**Crystals of space group Fm-3m that contain gold: maximum zone-centre phonon frequency without LO shift, lattice parameter a, elastic constant C44 and minimum optical phonon frequency**

The table holds maximum zone-centre phonon frequency without LO shift, lattice parameter a, elastic constant C44 and minimum optical phonon frequency for 6 crystals of space group Fm-3m that contain gold. The values come from MACE-MPA-0 calculations run in MACE 0.3.16.

```
crystal,"max. phonon at Γ, no LO shift (cm⁻¹)",a (Å),C44 (GPa),min. optical phonon at Γ (cm⁻¹)
Ni7Au,278,7.2325,121,94
Sr2NbAuO6,744,8.2662,41,-181
Ca6AuSiN2,352,9.6601,39,17
CuAu7,151,8.2367,30,37
FeAu7,140,8.2578,28,28
Au3Sn,91,6.8139,15,63
```

- The tendency is clear but not strict: a higher minimum optical phonon frequency usually means a smaller lattice parameter a.
- Ni7Au and Au3Sn do not fit. The minimum optical phonon frequency is higher for Ni7Au (94 cm⁻¹ against 63 cm⁻¹), while the lattice parameter a of Ni7Au is larger (7.2325 Å against 6.8139 Å).
- Of all entries, Ni7Au has the highest minimum optical phonon frequency, at 94 cm⁻¹, and Sr2NbAuO6 the lowest, at −181 cm⁻¹.

The table reports imaginary phonon frequencies as negative values. If one occurs, the structure is not stable in the form considered.